Germanium interstitials in crystals that contain germanium: maximum shift of a host atom and defect formation energy

This entry records maximum shift of a host atom and defect formation energy for 16 germanium interstitials in crystals that contain germanium. None of the values are measured: each comes from a PET-MAD-S 1.6 calculation in UPET 0.3.1.

| crystal | crystal structure | defect | max. shift of a host atom (Å) | defect formation energy (eV) |
|---|---|---|---|---|
| Si5GeC4 | Cm | Ge interstitial, cell of 31 atoms | 2.084 | 7.0 |
| Si4GeC3 | Amm2 | Ge interstitial, cell of 49 atoms | 1.429 | 5.9 |
| Mo2SiGe3 | Pmc2_1 | Ge interstitial, cell of 25 atoms | 1.896 | 5.2 |
| Si4Ge5Sn | Cm | Ge interstitial, cell of 31 atoms | 1.289 | 4.1 |
| SiGe3 | R3m | Ge interstitial, cell of 29 atoms | 0.206 | 4.1 |
| SiGe | Pm | Ge interstitial, cell of 33 atoms | 0.157 | 3.7 |
| SiGe7 | Cm | Ge interstitial, cell of 33 atoms | 0.146 | 3.4 |
| Si3Ge | Imm2 | Ge interstitial, cell of 33 atoms | 0.136 | 3.4 |
| Si9GeSn2 | P31m | Ge interstitial, cell of 37 atoms | 0.104 | 2.9 |
| Si4Ge3SnC2 | Cm | Ge interstitial, cell of 31 atoms | 1.396 | 2.7 |
| Si7Ge | R3 | Ge interstitial, cell of 33 atoms | 1.078 | 1.7 |
| TiSiGeC | P3m1 | Ge interstitial, cell of 37 atoms | 3.238 | 1.5 |
| SiGe2SnO8 | C2 | Ge interstitial, cell of 25 atoms | 1.826 | 1.4 |
| Ge | Pm-3m | Ge interstitial, cell of 33 atoms | 0.312 | 1.1 |
| Zr5TaGe4 | P4/m | Ge interstitial, cell of 31 atoms | 0.516 | 0.4 |
| Ge7C | P-3m1 | Ge interstitial, cell of 49 atoms | 2.024 | -0.1 |

- Of the crystals listed, the Ge interstitial in Si5GeC4 has the highest defect formation energy, at 7.0 eV, whilst the Ge interstitial in Ge7C has the lowest, at -0.1 eV.
- No obvious pattern links the maximum shift of a host atom of these crystals to their defect formation energy.
- The 13 crystals that contain silicon have a mean defect formation energy of 3.6 eV, against 0.5 eV for the others.

Defect energies are given for neutral defects, with atoms exchanged with the pure elements.